What this table holds is the maximum atomic spin moment and density of states near the Fermi level of 7 crystals of three elements. None of it is measured: every value comes from HSE06 calculations run in the unnamed code. The geometries used here come from an earlier relaxation with PBEsol.

```
crystal   structure  max. spin moment of an atom (μB)  DOS within 0.2 eV of the Fermi level (states/eV per atom)
MnInPd2     Heusler                              4.47                                                       0.32
MnPtGe     P6_3/mmc                              4.25                                                       0.27
MnGaNi     P6_3/mmc                              4.01                                                       0.27
MnRuGe     P6_3/mmc                              3.93                                                       0.30
Cr2CoSe4       C2/m                              3.14                                                       0.20
Mn2ZnO6       P-31m                              2.62                                                       0.12
Co2ReSi     Heusler                              1.76                                                       0.23
```

Of all the crystals here, the density of states near the Fermi level is highest for MnInPd2 (0.32 states/eV per atom) and lowest for Mn2ZnO6 (0.12 states/eV per atom). There is a tendency here: where the density of states near the Fermi level is higher, the maximum atomic spin moment is usually larger too. Compare MnRuGe with MnPtGe. The density of states near the Fermi level is higher for MnRuGe (0.30 states/eV per atom against 0.27 states/eV per atom), but the maximum atomic spin moment of MnRuGe is smaller (3.93 μB against 4.25 μB).